## Comparing density, elastic constant C12, elastic constant C11 and volume per atom across crystals that contain manganese

Below, the table shows the density, elastic constant C12, elastic constant C11 and volume per atom of 11 crystals that contain manganese, as we calculate them with PET-OMat-S in UPET.

```
crystal      structure  density (g/cm³)  C12 (GPa)  C11 (GPa)  volume per atom (Å³)
MnFeCo3Pt3        R-3m            13.63      104.8     324.48                13.295
MnFe2Ni12Pd       R-3m             8.94      118.7     323.21                11.341
MnFe6NiPt2        P4mm            11.35       55.7     305.01                12.270
Mn3ZnAl5Cu3       P4mm             5.83       64.3     225.05                13.183
MnFeNi4Pd2       P-4m2             9.32      137.7     219.15                12.442
MnFeC2O6           R-3             3.65       77.8     201.58                10.487
Mn4CoNi2Pt        P4mm             9.54      124.1     197.04                12.864
Mn4GeS8          F-43m             4.28       78.0     157.97                16.391
MnNi2Sn        Heusler             8.76      138.8     145.96                13.791
Mn2AlAu         P4/mmm             9.22      138.2      90.18                15.038
MnSe          wurtzite             4.25       31.7      67.36                26.148
```

Crystals with a higher elastic constant C11 tend to have a smaller volume per atom. The trend breaks for MnFeCo3Pt3 and MnFeC2O6. Although the elastic constant C11 of MnFeCo3Pt3 is higher (324.48 GPa, compared with 201.58 GPa for MnFeC2O6), the volume per atom of MnFeCo3Pt3 is larger (13.295 Å³, compared with 10.487 Å³). The highest elastic constant C11 we find is that of MnFeCo3Pt3, 324.48 GPa, and the lowest elastic constant C11 is that of MnSe, 67.36 GPa.